# Films with (10-10) faces compared by minimum direct gap, ionisation energy and electron affinity

Here we compare 11 films with (10-10) faces by their minimum direct gap, ionisation energy and electron affinity. All values come from calculations with PBE in SIESTA. A relaxation with PBEsol precedes these calculations and supplies the structures.

```
crystal            crystal structure                    film  minimum direct gap (eV)  ionisation energy (eV)  electron affinity (eV)
Sc2InN3(10-10)                 P-3m1                  14.0 Å                    0.466                   3.424                   3.039
CaMgO2(10-10)                   R-3m                   5.5 Å                    2.472                   4.075                   1.679
ScAlN2(10-10)                   R-3m                   3.5 Å                    2.000                   4.188                   2.422
SiGe(10-10)                 wurtzite        13.6 Å, H-capped                    0.802                   4.338                   3.535
GaAs(10-10)                 wurtzite                  10.4 Å                    1.127                   4.842                   3.714
HgTe(10-10)                 wurtzite                  12.0 Å                    0.701                   4.888                   4.187
TaSiC2(10-10)                 P6_3mc                   5.5 Å                    0.291                   4.988                   4.801
AlAs(10-10)                 wurtzite                   6.9 Å                    1.798                   5.283                   3.655
AlN(10-10)                         –  8 Å, Al at the surface                    2.716                   5.540                   2.883
GaN(10-10)                  wurtzite                  11.0 Å                    1.749                   5.568                   3.845
ScAl2Ga3N6(10-10)               P31m                   9.7 Å                    2.373                   5.874                   3.507
```

When we move to crystals whose minimum direct gap is larger, the electron affinity mostly becomes smaller. The tendency does not hold for GaN(10-10) and Sc2InN3(10-10). Although GaN(10-10) has a larger minimum direct gap (1.749 eV against 0.466 eV), its electron affinity is larger than that of Sc2InN3(10-10) (3.845 eV against 3.039 eV). Crystals that contain aluminium, 4 in this table, reach a mean minimum direct gap of 2.222 eV, while the others average 1.087 eV. The smallest minimum direct gap belongs to TaSiC2(10-10) (0.291 eV), the largest minimum direct gap to AlN(10-10) (2.716 eV).